Calculated maximum zone-centre phonon frequency without LO shift and bulk modulus of crystals of two elements

For 9 crystals of two elements, the maximum zone-centre phonon frequency without LO shift and bulk modulus were calculated with PET-OMat-S using UPET and are given below.

| crystal | structure | max. phonon at Γ, no LO shift (cm⁻¹) | bulk modulus (GPa) |
|---|---|---|---|
| Be12Ni | I4/mmm | 885.3 | 118.9 |
| Ta5P6 | P6_3/mcm | 405.9 | 102.7 |
| WP | WC type | 388.7 | 231.5 |
| AlNi | P4/mmm | 293.3 | 157.7 |
| Al3Cu | P4/mmm | 288.9 | 91.0 |
| Fe7Ru | P-6m2 | 282.5 | 112.7 |
| MnCu5 | Cmmm | 246.8 | 130.3 |
| Co3Ru | C2/m | 237.1 | 143.5 |
| Rb2Bi3 | Fmmm | 113.0 | 17.8 |

The bulk modulus spans from 17.8 GPa for Rb2Bi3 to 231.5 GPa for WP. The data give no clear link between the maximum zone-centre phonon frequency without LO shift and the bulk modulus.